The table lists maximum atomic spin moment and maximum gap near the Fermi level for 8 point defects in crystals that contain sulfur. All values were calculated with PBE in VASP 6.6.1.

| crystal | crystal structure | defect | max. spin moment of an atom (μB) | max. gap near the Fermi level (eV) |
|---|---|---|---|---|
| GeSnS2 | – | 25% Al, sheet | 0.142 | 0.409 |
| GaInSeS | – | Mg-doped, sheet, cell of 36 atoms | 0.176 | 0.900 |
| In2CdS4 | spinel | P-doped, cell of 28 atoms | 0.231 | 0.548 |
| S | P3_121 | Bi-doped, cell of 27 atoms | 0.382 | 0.909 |
| Mg6ZnS7 | R-3m | S-on-Mg antisite (site 3 of 3), cell of 42 atoms | 0.693 | 0.378 |
| KCrP2S7 | C2 | 14.3% As | 2.625 | 0.744 |
| CrAuS2 | R-3m | O interstitial, cell of 29 atoms | 2.881 | 0.640 |
| CdS | I-4m2 | 12.5% Mn, +2% biaxial strain in the (001) plane | 4.280 | 0.562 |

Knowing the maximum atomic spin moment of a crystal here says little about its maximum gap near the Fermi level. Of all entries, CdS with 12.5% Mn has the largest maximum atomic spin moment (4.280 μB). GeSnS2 with 25% Al has the smallest (0.142 μB).